## Films that contain arsenic compared by electron affinity and band gap

Using SIESTA at the PBE+D3(BJ) level, we have calculated the electron affinity and band gap of 8 films that contain arsenic, and the table below sets them side by side. The geometries entering these calculations come from a prior relaxation with PBE.

| crystal | crystal structure | film | electron affinity (eV) | band gap (eV) |
|---|---|---|---|---|
| Al2Ga3As4P(11-20) | R3m | 8.1 Å | 3.93 | 1.2 |
| Ga3AlAs4(010) | Cm | 6.1 Å | 4.63 | 0.4 |
| AlGa2Sb2As(010) | Imm2 | 8.6 Å | 3.74 | 0.8 |
| InAs(110) | zinc blende | 6.6 Å | 4.27 | 0.6 |
| In5As3P2(11-20) | R3m | 6.5 Å | 4.28 | 0.7 |
| Al4SbAsP2(010) | Cm | 4.1 Å | 3.49 | 2.0 |
| In4SbAs3(11-20) | P3m1 | 4.4 Å | 3.35 | 1.8 |
| Ca4LiGaAs4(010) | Cm | 4.2 Å | 3.00 | 1.2 |

We can see a general tendency here: where the band gap is larger, the electron affinity is mostly smaller. Al4SbAsP2(010) is one case that doesn't fit. Its band gap of 2.0 eV is larger than the 1.2 eV of Ca4LiGaAs4(010). Its electron affinity of 3.49 eV is larger than the 3.00 eV of Ca4LiGaAs4(010). Of the crystals in the table, Al4SbAsP2(010) has the largest band gap, 2.0 eV, and Ga3AlAs4(010) the smallest, 0.4 eV.